Calculations with revTPSS, carried out in VASP 6.6.1, give the Fermi velocity and density of states near the Fermi level of the 19 crystals of space group R-3m listed below. The crystal structures had been relaxed beforehand with PBEsol. Derived from the formula alone, the mean atomic mass is not a calculated result.

| crystal | mean Fermi velocity (×10⁵ m/s) | DOS within 0.2 eV of the Fermi level (states/eV per atom) | mean atomic mass (u) |
|---|---|---|---|
| FePt3 | 4.55 | 0.95 | 160 |
| TiW3 | 4.80 | 0.86 | 150 |
| TiTa3 | 4.01 | 1.55 | 148 |
| CoPt | 4.21 | 0.96 | 127 |
| Co2RhIr | 3.58 | 1.37 | 103 |
| HfWC2 | 6.24 | 0.27 | 97 |
| Hf2CO | 7.31 | 0.26 | 96 |
| FePd3 | 3.88 | 0.90 | 94 |
| NiAgRu2 | 3.13 | 1.30 | 92 |
| CsTlH2 | 6.06 | 0.17 | 85 |
| TiMo3 | 5.41 | 0.78 | 84 |
| FePd | 3.99 | 0.83 | 81 |
| NiCu2Ag | 5.55 | 0.53 | 73 |
| CoNi | 3.55 | 1.05 | 59 |
| FeCo3 | 3.47 | 0.90 | 58 |
| FeNi3 | 2.96 | 1.08 | 58 |
| FeNi | 3.70 | 0.83 | 57 |
| TiCo | 3.79 | 1.00 | 53 |
| Zr2CO | 6.93 | 0.29 | 53 |

On the whole, a higher Fermi velocity goes with a lower density of states near the Fermi level in this table. TiTa3 and FeCo3 run against this tendency: the Fermi velocity of TiTa3 is higher (4.01 ×10⁵ m/s against 3.47 ×10⁵ m/s), yet its density of states near the Fermi level is higher (1.55 states/eV per atom against 0.90 states/eV per atom).

TiTa3 and FePd have nearly the same Fermi velocity, 4.01 ×10⁵ m/s and 3.99 ×10⁵ m/s, but clearly different density of states near the Fermi level, 1.55 states/eV per atom and 0.83 states/eV per atom. TiTa3 has the highest density of states near the Fermi level in the table, 1.55 states/eV per atom, and CsTlH2 the lowest density of states near the Fermi level, 0.17 states/eV per atom.